### Crystals that contain platinum: calculated Poisson's ratio, minimum optical phonon frequency and elastic constant C13

We calculated Poisson's ratio, minimum optical phonon frequency and elastic constant C13 for 11 crystals that contain platinum. The method was MACE-MPA-0, and the program was MACE 0.3.16.

```
crystal,Poisson's ratio,min. optical phonon at Γ (cm⁻¹),C13 (GPa)
Fe2Pd3Pt2 (I4/mmm),0.356,58,165.1
Fe2Co3Pt3 (P4mm),0.313,88,182.3
Fe2Ni3Pt2 (I4/mmm),0.315,58,163.5
BaPt4Si4 (I4/m),0.315,39,91.5
AlCuPt (P3m1),0.352,86,113.2
TaAlPt2 (P4/mmm),0.338,76,196.6
Mn2Ni9Pt (P4/mmm),0.289,89,150.4
Th2Au3Pt (P-6m2),0.456,38,80.5
PtSb (NiAs type),0.382,49,83.5
Al4CoPt (I422),0.327,127,67.8
Al5PtW2 (P4/mmm),0.406,-49,125.3
```

For the minimum optical phonon frequency, Al5PtW2 marks the low end of the table and Al4CoPt the high end. Crystals with a higher minimum optical phonon frequency mostly have a lower Poisson's ratio. The tendency does not hold for AlCuPt and BaPt4Si4. AlCuPt has a higher minimum optical phonon frequency (86 cm⁻¹ vs. 39 cm⁻¹). Its Poisson's ratio is nonetheless higher (0.352 vs. 0.315). The table lists imaginary phonon frequencies as negative numbers. Any such value means this form of the structure is not stable.